Crystals of space group C2/m: density, mean nearest-neighbour distance and band gap

Calculations with r2SCAN+D4 in the unnamed code gave the density, mean nearest-neighbour distance and band gap shown here. The table contains 12 crystals of space group C2/m. The mean atomic mass was taken from the formula, not from the calculations.

\begin{tabular}{lrrrr}
\hline
crystal & density (g/cm³) & mean nearest-neighbour distance (Å) & mean atomic mass (u) & band gap (eV) \\
\hline
Sb4Te3S3 & 5.437 & 2.757 & 96.60 & 0.0 \\
InBiTe3 & 6.999 & 2.994 & 141.32 & 0.0 \\
As2Se3 & 5.279 & 2.480 & 77.35 & 0.8 \\
In2O3 & 7.584 & 2.131 & 55.53 & 1.2 \\
Na2In3AgS6 & 4.710 & 2.672 & 57.56 & 1.3 \\
InSe & 5.903 & 2.680 & 96.90 & 1.4 \\
AlSe & 3.295 & 2.452 & 52.98 & 1.6 \\
InS & 5.099 & 2.550 & 73.44 & 1.6 \\
Ga3AlN4 & 6.733 & 2.062 & 36.52 & 1.9 \\
MgCdI4 & 4.974 & 2.946 & 107.39 & 2.7 \\
Na2Al3AgO6 & 4.691 & 2.040 & 27.57 & 2.9 \\
SrCaO4 & 3.949 & 1.798 & 31.95 & 3.6 \\
\hline
\end{tabular}

The mean atomic mass mostly rises with the mean nearest-neighbour distance. Crystals with a larger mean nearest-neighbour distance usually show a higher mean atomic mass. Against the trend, the mean atomic mass of Na2In3AgS6 is lower than that of As2Se3, at 57.56 u against 77.35 u. This holds although the mean nearest-neighbour distance of Na2In3AgS6 is larger, at 2.672 Å against 2.480 Å. The largest value of the mean nearest-neighbour distance is 2.994 Å, for InBiTe3. The smallest is 1.798 Å, for SrCaO4.